Each row of the table is one of 12 point defects in crystals that contain gallium. The columns give the distance to the site's neighbours and change in volume per atom. These are results of GFN1-xTB calculations in tblite.

```
crystal	crystal structure	defect	mean distance to neighbours (Å)	change in volume (%)
Ga5In2As2P5	R3m	16.7% Se	2.5500	1.4
AlGaIn2P4	Cm	25% Si, −2% biaxial strain in the (001) plane	2.2633	-1.1
GaAlAs2	P3m1	Si-doped, cell of 36 atoms	2.3615	0.8
AlGa2In2P5	R3m	Zn-doped, cell of 30 atoms	2.5471	0.9
Ga6SbAs5	P31m	Cd-doped, cell of 36 atoms	2.6951	0.9
GaAlP2	Pmn2_1	12.5% Cd, +1.5% biaxial strain in the (001) plane	2.6469	1.1
GaAl3As4	R3m	8.33% Si	2.3899	1.0
Al4GaAs4P	R3m	Se-doped, cell of 40 atoms	2.5462	1.9
Al2GaIn2P5	R3m	Sb-doped, cell of 30 atoms	2.6276	0.5
AlGa5As6	Cm	6.67% Sn	2.6838	1.3
AlGaIn3P5	R3m	Hg-doped, cell of 40 atoms	2.6228	0.6
Al3Ga2As3P2	Cm	25% S	2.4209	1.8
```

For these crystals, knowing the distance to the site's neighbours does not help to guess the change in volume per atom. No crystal in the table has a change in volume per atom above that of Se-doped Al4GaAs4P, which is 1.9 %. No crystal has one below that of AlGaIn2P4 with 25% Si, which is -1.1 %. Group the crystals by whether they contain arsenic. There are 7 that do, with a mean change in volume per atom of 1.3 %. The others have a mean change in volume per atom of 0.4 %.